Using the unnamed code at the HSEsol level, we obtain the band gaps of 8 crystals that contain indium, listed in the table. We first relax all structures with PBE and then run the calculations on them. We take the mean atomic mass directly from the formula, not from the calculations.

```
crystal     structure  band gap (eV)  mean atomic mass (u)
InBO3            R-3c          4.247                    35
Sc3InN4         P-6m2          2.147                    38
Sc3GaIn2N6       C2/m          1.286                    43
ScGaInN3         C2/c          2.585                    45
AlIn2N3        Cmc2_1          1.472                    50
ScGaIn2N4         I-4          2.416                    50
In2CuO4        spinel          0.000                    51
GaInAs2         P-4m2          0.278                    84
```

The band gap is largest for InBO3, at 4.247 eV, and smallest for In2CuO4, at 0.000 eV. Sorting by mean atomic mass, we find that the band gap mostly falls as the mean atomic mass rises. ScGaIn2N4 departs from this tendency. Its mean atomic mass is higher than that of Sc3GaIn2N6 (50 u against 43 u), but its band gap is larger (2.416 eV against 1.286 eV). A further exception appears for ScGaInN3 and Sc3InN4. Although ScGaInN3 has the higher mean atomic mass, with 45 u against 38 u for Sc3InN4, the calculation gives ScGaInN3 a band gap of 2.585 eV, which is larger than the 2.147 eV of Sc3InN4. Close values of the mean atomic mass (50 u for ScGaIn2N4, 51 u for In2CuO4) do not bring close values of the band gap, which are 2.416 eV and 0.000 eV.